The data cover 7 crystals of space group P-3m1 that contain sulfur. Their density, lattice parameter a and bulk modulus were computed in CP2K 2026.2 at the LDA level. No calculation was needed for the mean atomic mass. The formula determines it.

| crystal | density (g/cm³) | a (Å) | mean atomic mass (u) | bulk modulus (GPa) |
|---|---|---|---|---|
| ZrSeS | 5.0 | 3.6389 | 67.42 | 40 |
| In2S3 | 5.0 | 3.7640 | 65.16 | 42 |
| Sb2S3 | 4.8 | 3.8518 | 67.94 | 43 |
| Al2S3 | 2.8 | 3.4369 | 30.03 | 46 |
| Ga2S3 | 4.3 | 3.4965 | 47.13 | 50 |
| CdPb2Te2S | 8.2 | 4.2962 | 135.68 | 58 |
| Sn6SeS5 | 5.6 | 4.0496 | 79.29 | 64 |

A higher mean atomic mass tends to go with a larger lattice parameter a. The rule does not hold for every pair. Against the trend, the lattice parameter a of ZrSeS is smaller than that of In2S3, at 3.6389 Å against 3.7640 Å. This holds although the mean atomic mass of ZrSeS is higher, at 67.42 u against 65.16 u. The lattice parameter a ranges from 3.4369 Å for Al2S3 to 4.2962 Å for CdPb2Te2S. In the series Al2S3 3.4369 Å, Ga2S3 3.4965 Å, In2S3 3.7640 Å, only one element changes, moving down its group. The lattice parameter a increases every time.